Calculated outward shift of the neighbours and maximum shift of a host atom of point defects in crystals that contain oxygen

The table lists the outward shift of the neighbours and maximum shift of a host atom of 7 point defects in crystals that contain oxygen. All values were calculated with SevenNet-l3i5 in SevenNet.

```
crystal     crystal structure                                                                                      defect  mean outward shift of neighbours (Å)  max. shift of a host atom (Å)
IrO2                        –                                                          O vacancy, sheet, cell of 35 atoms                                 0.036                          0.066
MgZn2O3                    Cm                                           Zn-on-Mg antisite (site 2 of 2), cell of 36 atoms                                 0.017                          0.029
Al2O3                    R-3c                                                                Al vacancy, cell of 39 atoms                                 0.148                          0.188
NaLiTaNbO6                 C2                                                   O vacancy (site 1 of 3), cell of 29 atoms                                 0.051                          0.207
SnO                         –                                                         Sn vacancy, sheet, cell of 35 atoms                                 0.318                          0.326
MgGa2O4                  Imma                                                  Ga vacancy (4-fold site), cell of 27 atoms                                 0.219                          0.243
NbAlO4                   Cmmm  O vacancy (next to 1 Al and 2 Nb), +2% biaxial strain in the (001) plane, cell of 23 atoms                                 0.256                          0.313
```

A larger outward shift of the neighbours usually means a larger maximum shift of a host atom in this table. The link is a tendency, not an exact one. The Al vacancy in Al2O3 and the O vacancy in NaLiTaNbO6 do not fit the tendency. The Al vacancy in Al2O3 has a larger outward shift of the neighbours (0.148 Å, against 0.051 Å for the O vacancy in NaLiTaNbO6). Its maximum shift of a host atom is smaller all the same (0.188 Å, against 0.207 Å).